# Crystals that contain boron compared by volume per atom and bulk modulus

The table collects calculated volume per atom and bulk modulus for 17 crystals that contain boron. The method was MACE-MPA-0, and the program MACE. The mean atomic mass follows from the formula of each crystal and is not among the calculated results.

```
crystal             mean atomic mass (u)  volume per atom (Å³)  bulk modulus (GPa)
TlBO3 (R-3c)                       52.64                  12.1              106.48
B3SbP2 (Imm2)                      36.02                  13.8              139.57
AlBPN (Pmc2_1)                     20.69                  12.0              109.68
CoNi3B2 (Fmm2)                     42.77                   8.8              246.01
Fe3CoB4 (Pmn2_1)                   33.71                   7.7              257.31
RbMgBO3 (P6_3/mmc)                 28.10                  12.0               89.08
Ga3InB4O12 (R32)                   27.96                   9.8              169.04
ReB4 (Immm)                        45.89                   8.4              295.17
TaW2B6 (R-3m)                      68.17                   8.9              220.70
BaScAlB2O7 (R3)                    28.57                  16.6               78.03
ScB3O6 (C2)                        17.34                  11.9               91.04
Mn4AlGaB4 (Cmmm)                   35.97                   9.2              210.64
NbMoB4 (Pmmm)                      38.68                   9.1              267.80
Fe2NiPtB4 (Pm)                     51.09                   8.7              256.24
Al2GaIn4BSb8 (Cm)                  97.99                  31.4               45.31
VMn3Al2B4 (Cm)                     31.30                   9.3              224.15
Co2NiB (Pnma)                      46.84                   9.4              231.98
```

There is a tendency for volume per atom and bulk modulus to run in opposite directions: a larger volume per atom generally comes with a lower bulk modulus. Compare B3SbP2 with ScB3O6. The volume per atom of B3SbP2 is 13.8 Å³, that of ScB3O6 11.9 Å³, and yet the bulk modulus of B3SbP2 (139.57 GPa) is higher than that of ScB3O6 (91.04 GPa).